### Density and transverse speed of sound of crystals of space group Cm

This table gives calculated values of density and transverse speed of sound for 9 crystals of space group Cm. The calculations were done with PET-MAD-S 1.6 in UPET. The mean atomic mass is included for comparison. It follows from the formula rather than from the calculations. It is worth remembering that not all of these crystals need to be makeable, and calculations of this kind cannot tell us which are. Some exist only on paper.

```
crystal         density (g/cm³)  transverse speed of sound (km/s)  mean atomic mass (u)
YScN2                     5.160                              5.07                    40
Ti2WMoO8                  5.708                              3.42                    42
GaIn4BN6                  6.830                              3.50                    52
Zr5HfCN5                  8.109                              4.18                    60
Mg2ZnCdSe4                4.338                              2.12                    68
SiGe8Sn                   5.091                              2.68                    73
Si5Pb3                    6.116                              1.60                    95
Cd3HgPb2Te4Se2            6.681                              1.34                   135
TaNb5Bi6                 11.424                              2.36                   158
```

The mean atomic mass and the transverse speed of sound tend to move in opposite directions in this table, although not without exception. Not every pair follows this. The transverse speed of sound of Zr5HfCN5 (4.18 km/s) is higher than that of Ti2WMoO8 (3.42 km/s), even though Zr5HfCN5 has a higher mean atomic mass, 60 u against 42 u. The highest transverse speed of sound in this table is that of YScN2, 5.07 km/s, while the lowest is that of Cd3HgPb2Te4Se2, 1.34 km/s.